# Films with (100) faces that contain oxygen, calculated band gap, electron affinity and ionisation energy

GPAW 26.7.0 calculations with PBE0@PBE gave the band gap, electron affinity and ionisation energy of the 9 films with (100) faces that contain oxygen tabulated below. Geometries come from a prior relaxation with PBE.

| crystal | crystal structure | film | band gap (eV) | electron affinity (eV) | ionisation energy (eV) |
|---|---|---|---|---|---|
| BeO(100) | P4_2/mnm | 4.6 Å | 7.68 | 0.9 | 8.6 |
| Al2O3(100) | C2/m | 11.6 Å | 6.82 | 1.9 | 8.7 |
| YClO(100) | P4/nmm | 7.8 Å | 6.59 | 1.1 | 7.7 |
| AlPO4(100) | I-4 | 10.2 Å | 6.42 | 3.7 | 10.2 |
| LaNbSi2O8(100) | I-4m2 | 7.0 Å | 5.14 | 3.6 | 8.7 |
| MgZnO2(100) | Pmn2_1 | 8.3 Å | 4.60 | 3.0 | 7.6 |
| Ga2O3(100) | C2/m | 6.1 Å | 4.46 | 4.3 | 8.8 |
| GeSnO4(100) | P-42_1m | 9.3 Å | 3.73 | 6.0 | 9.7 |
| KLaPdO3(100) | C2/m | 13.0 Å | 2.82 | 1.8 | 4.6 |

GeSnO4(100) has the largest electron affinity in the table (6.0 eV), BeO(100) the smallest electron affinity (0.9 eV). Ionisation energy and electron affinity tend to rise together: a higher ionisation energy mostly means a larger electron affinity.

BeO(100) is an exception: its ionisation energy is higher than that of MgZnO2(100) (8.6 eV against 7.6 eV), yet its electron affinity is smaller (0.9 eV against 3.0 eV). Similar ionisation energy does not imply similar electron affinity: BeO(100) and LaNbSi2O8(100) have 8.6 eV and 8.7 eV but 0.9 eV and 3.6 eV.